I calculated the minimum direct gaps of 7 crystals that contain zinc with r2SCAN-L, using VASP, and put the results in the table below. Before these calculations, the geometries had already been relaxed with r2SCAN. I didn't compute the mean atomic mass. It is simply worked out from the formula.

| crystal | structure | mean atomic mass (u) | minimum direct gap (eV) |
|---|---|---|---|
| Zn2Ge2Sb3P | C2 | 84.03 | 0.313 |
| Cu2ZnSnS4 | I-4 | 54.93 | 0.344 |
| InGaZnO4 | R3m | 44.85 | 1.436 |
| HfZnCu2S4 | I-4 | 62.40 | 1.730 |
| ZnSnO3 | R-3 | 46.42 | 1.905 |
| ZnGeO3 | R-3 | 37.20 | 2.913 |
| TiZnO3 | R-3 | 32.25 | 3.191 |

Crystals with a higher mean atomic mass mostly have a smaller minimum direct gap, though not in every case. It doesn't hold for every pair. For HfZnCu2S4 I get a mean atomic mass of 62.40 u and a minimum direct gap of 1.730 eV, for Cu2ZnSnS4 a mean atomic mass of 54.93 u and a minimum direct gap of 0.344 eV, so HfZnCu2S4 has the higher mean atomic mass but its minimum direct gap is larger. TiZnO3 has the largest minimum direct gap in the table at 3.191 eV, and Zn2Ge2Sb3P has the smallest minimum direct gap at 0.313 eV.